## Films that contain molybdenum: mean nearest-neighbour distance and density of states near the Fermi level

For 11 films that contain molybdenum, the mean nearest-neighbour distance and density of states near the Fermi level were calculated with PBEsol using the unnamed code. The results are given below.

```
crystal             crystal structure                     film  mean nearest-neighbour distance (Å)  DOS within 0.2 eV of the Fermi level (states/eV per atom)
RaMo2(110)                          –  11 Å, Mo at the surface                               3.4222                                                      0.936
Ta5CoMo4(110)                       –   9 Å, Co at the surface                               2.6439                                                      0.842
NbAlMo(11-20)                    P3m1                    9.0 Å                               2.6322                                                      0.881
W6Mo(110)                        C2/m                    8.6 Å                               2.6122                                                      0.783
Ag2Mo3(100)                      C2/m                   20.4 Å                               2.5542                                                      0.693
Ti2MoSi6(001)                    C222                   12.9 Å                               2.5386                                                      0.613
Ta3Mo9As4N8(10-10)                  –   7 Å, As at the surface                               2.2011                                                      0.633
MoGeO2(11-20)                    R-3m                    8.4 Å                               2.0512                                                      0.349
Mo10S2O13(10-11)                    –   10 Å, S at the surface                               2.0342                                                      0.354
FeCoMoB4(001)                       –  12 Å, Co at the surface                               1.9241                                                      0.562
MoB4(110)                        Immm                   15.2 Å                               1.8386                                                      0.185
```

The largest mean nearest-neighbour distance in the table belongs to RaMo2(110), at 3.4222 Å. The smallest mean nearest-neighbour distance belongs to MoB4(110), at 1.8386 Å. The mean nearest-neighbour distance is mostly larger where the density of states near the Fermi level is higher, though not in every case. The tendency does not hold for FeCoMoB4(001) and MoGeO2(11-20). Although FeCoMoB4(001) has the higher density of states near the Fermi level, 0.562 states/eV per atom compared with 0.349 states/eV per atom, its mean nearest-neighbour distance of 1.9241 Å is smaller than the 2.0512 Å of MoGeO2(11-20).